# Computed electron affinity, minimum direct gap and ionisation energy for films that contain aluminium

Each of the 10 films that contain aluminium below is given with its electron affinity, minimum direct gap and ionisation energy. These were calculated with PBE in SIESTA. All calculations start from structures relaxed with LDA.

<table>
<tr><th>crystal</th><th>crystal structure</th><th>film</th><th>electron affinity (eV)</th><th>minimum direct gap (eV)</th><th>ionisation energy (eV)</th></tr>
<tr><td>ScAlO3(11-20)</td><td>R3c</td><td>10.1 Å</td><td>2.526</td><td>3.98</td><td>6.51</td></tr>
<tr><td>ScZnAlO4(11-20)</td><td>R3m</td><td>8.0 Å</td><td>2.303</td><td>3.46</td><td>5.66</td></tr>
<tr><td>AlIn4As2P3(11-20)</td><td>R3m</td><td>4.1 Å</td><td>3.405</td><td>2.08</td><td>5.24</td></tr>
<tr><td>Ga3AlAs4(010)</td><td>Cm</td><td>7.9 Å</td><td>3.659</td><td>1.77</td><td>5.21</td></tr>
<tr><td>AlInSbAs(11-20)</td><td>P3m1</td><td>4.3 Å</td><td>3.494</td><td>1.67</td><td>5.12</td></tr>
<tr><td>Al4InSbAs4(010)</td><td>Imm2</td><td>4.1 Å</td><td>3.483</td><td>1.58</td><td>4.99</td></tr>
<tr><td>AlGa4As3P2(11-20)</td><td>R3m</td><td>7.8 Å</td><td>3.995</td><td>1.58</td><td>5.08</td></tr>
<tr><td>ScAlN2(11-20)</td><td>P-6m2</td><td>7.0 Å</td><td>1.896</td><td>1.26</td><td>3.15</td></tr>
<tr><td>Sc2AlIn3N6(010)</td><td>C2/m</td><td>14.3 Å</td><td>3.060</td><td>0.73</td><td>3.72</td></tr>
<tr><td>Al3BAs4(11-20)</td><td>R3m</td><td>9.6 Å</td><td>4.345</td><td>0.66</td><td>4.83</td></tr>
</table>

At 3.98 eV, the minimum direct gap of ScAlO3(11-20) is the largest here. The minimum direct gap of Al3BAs4(11-20), 0.66 eV, is the smallest. Most pairs of crystals follow one pattern. The one with the higher ionisation energy also has the larger minimum direct gap. An exception is Al3BAs4(11-20). It has a higher ionisation energy than ScAlN2(11-20) (4.83 eV and 3.15 eV), yet a smaller minimum direct gap (0.66 eV and 1.26 eV).